Elastic constant C44, lattice parameter a, elastic constant C12 and elastic constant C11 of 9 crystals with the fcc structure, from PET-OMat-S calculations in UPET.

```
crystal  C44 (GPa)   a (Å)  C12 (GPa)  C11 (GPa)
Mn           134.4  3.5491       64.7       96.5
Cu            77.5  3.6121      128.9      177.9
Ir           252.3  3.8722      222.5      558.3
Pd            65.8  3.9432      149.6      178.4
Pt            79.7  3.9686      237.2      277.2
Zr            37.2  4.5266       71.9      105.7
Sc            31.6  4.6203       42.0       63.3
Er            28.1  4.9550       31.7       51.7
Rb             2.8  7.1502        2.4        4.8
```

Elastic constant C12 ranges from 2.4 GPa for Rb to 237.2 GPa for Pt. Where elastic constant C11 is higher, elastic constant C12 is mostly higher as well. Ir and Pt go against this. Ir has the higher elastic constant C11 (558.3 GPa against 277.2 GPa) but a lower elastic constant C12 (222.5 GPa against 237.2 GPa).